## Table of densities of states near the Fermi level for crystals that contain molybdenum

VASP 6.6.1 calculations with r2SCAN supplied the densities of states near the Fermi level of the 11 crystals that contain molybdenum tabulated below. Structural relaxation preceded these calculations and was done with PBE. The mean atomic mass is not a calculated result. It follows from the chemical formula.

```
crystal       structure  DOS within 0.2 eV of the Fermi level (states/eV per atom)  mean atomic mass (u)
VMoN2          P6_3/mmc                                                        0.3                  43.7
NbV2Mo2C5        I4/mmm                                                        0.5                  44.7
MoSi2            I4/mmm                                                        0.1                  50.7
TiMoSi2Ge2         F222                                                        0.4                  57.5
Ti4AlMo2Sn         R-3m                                                        0.5                  66.1
Co2Mo       cubic Laves                                                        1.0                  71.3
TiMoGe2           P-6m2                                                        0.5                  72.3
Zr2Rh3Mo           R-3m                                                        0.8                  97.9
Ta2Co3Mo3          Amm2                                                        1.2                 103.3
Nb2WMo             Pmm2                                                        0.6                 116.4
IrMo               R-3m                                                        0.8                 144.1
```

Of the crystals listed, Ta2Co3Mo3 has the highest density of states near the Fermi level, 1.2 states/eV per atom, and MoSi2 the lowest, 0.1 states/eV per atom. Crystals with a higher density of states near the Fermi level tend to have a higher mean atomic mass as well.

Against the trend, Co2Mo combines a higher density of states near the Fermi level than Nb2WMo (1.0 states/eV per atom versus 0.6 states/eV per atom) with a lower mean atomic mass (71.3 u versus 116.4 u). Another exception is formed by NbV2Mo2C5 and TiMoSi2Ge2, since NbV2Mo2C5 combines the higher density of states near the Fermi level (0.5 states/eV per atom, versus 0.4 states/eV per atom for TiMoSi2Ge2) with a mean atomic mass that is lower (44.7 u, versus 57.5 u).